Table of minimum direct gaps, crystals that contain germanium

This table holds calculated minimum direct gaps for 13 crystals that contain germanium. The calculations used revPBE as implemented in GPAW 26.7.0. Geometries come from an earlier relaxation with PBE. The mean atomic mass is not a calculated result. It follows from the formula.

| crystal | structure | minimum direct gap (eV) | mean atomic mass (u) |
|---|---|---|---|
| Si5GeN8 | Pm | 4.16 | 23.2 |
| Si2GeO6 | C222 | 4.70 | 25.0 |
| Si2GeN4 | P2_1/m | 3.70 | 26.4 |
| SiGeO4 | P2_1 | 4.53 | 27.5 |
| SiGeO4 | P-42_1m | 2.67 | 27.5 |
| SiGeO4 | P2_1/c | 2.69 | 27.5 |
| TiGeO4 | F-43m | 4.35 | 30.7 |
| TiGeO4 | Cmmm | 1.25 | 30.7 |
| ZrGeO4 | Cmmm | 1.34 | 38.0 |
| Ge3N4 | P6_3/m | 1.85 | 39.1 |
| WSiGeO6 | P2 | 0.97 | 42.3 |
| Ge2TeS | Cm | 0.77 | 76.2 |
| Ti2Pt2SiGe | P-4m2 | 0.87 | 97.8 |

Where the minimum direct gap is larger, the mean atomic mass is usually lower. TiGeO4 (F-43m) has a larger minimum direct gap than SiGeO4 (P-42_1m) (4.35 eV against 2.67 eV). Its mean atomic mass is nevertheless higher: 30.7 u against 27.5 u. Of all entries, Si2GeO6 shows the largest minimum direct gap (4.70 eV) and Ge2TeS the smallest minimum direct gap (0.77 eV).